**Band gap and effective electron mass of crystals of four elements**

We calculated the band gap and effective electron mass of 13 crystals of four elements with vdW-DF-cx, using VASP. The results are summarized in the table. These calculations start from structures that had already been relaxed with r2SCAN.

```json
[
  {"crystal": "Ca2AlAgTe4 (I-42m)", "band gap (eV)": 1.57, "electron mass (mₑ)": 0.20},
  {"crystal": "Sc3AlIn2N6 (C2/m)", "band gap (eV)": 1.30, "electron mass (mₑ)": 0.48},
  {"crystal": "Sc3Al2InN6 (Cm)", "band gap (eV)": 1.09, "electron mass (mₑ)": 0.45},
  {"crystal": "Ba3HfGeO7 (I4mm)", "band gap (eV)": 2.48, "electron mass (mₑ)": 0.60},
  {"crystal": "LaYAl2O6 (Imm2)", "band gap (eV)": 4.10, "electron mass (mₑ)": 0.78},
  {"crystal": "SrCa2P2O8 (R-3m)", "band gap (eV)": 5.50, "electron mass (mₑ)": 1.52},
  {"crystal": "AlCd2AgSe4 (I-42m)", "band gap (eV)": 0.74, "electron mass (mₑ)": 0.09},
  {"crystal": "LaYAl2O6 (R32)", "band gap (eV)": 4.48, "electron mass (mₑ)": 1.21},
  {"crystal": "BaCaTi2O6 (Fm-3m)", "band gap (eV)": 1.81, "electron mass (mₑ)": 0.57},
  {"crystal": "YScIn2N4 (Cm)", "band gap (eV)": 1.13, "electron mass (mₑ)": 0.15},
  {"crystal": "CaAl2SnO6 (R32)", "band gap (eV)": 1.15, "electron mass (mₑ)": 0.31},
  {"crystal": "BaSn2PbO6 (P4/mmm)", "band gap (eV)": 1.11, "electron mass (mₑ)": 0.22},
  {"crystal": "Ca3HfGeO7 (I4mm)", "band gap (eV)": 3.01, "electron mass (mₑ)": 0.53}
]
```

- Among these crystals, SrCa2P2O8 has the largest band gap (5.50 eV) and AlCd2AgSe4 the smallest (0.74 eV).
- As a rule, the effective electron mass is larger where the band gap is larger, though the trend is not strict.
- Compare Ca2AlAgTe4 with Sc3Al2InN6: the band gap is 1.57 eV for Ca2AlAgTe4 and 1.09 eV for Sc3Al2InN6, so Ca2AlAgTe4 has the larger band gap. Its effective electron mass, however, is smaller, 0.20 mₑ against 0.45 mₑ.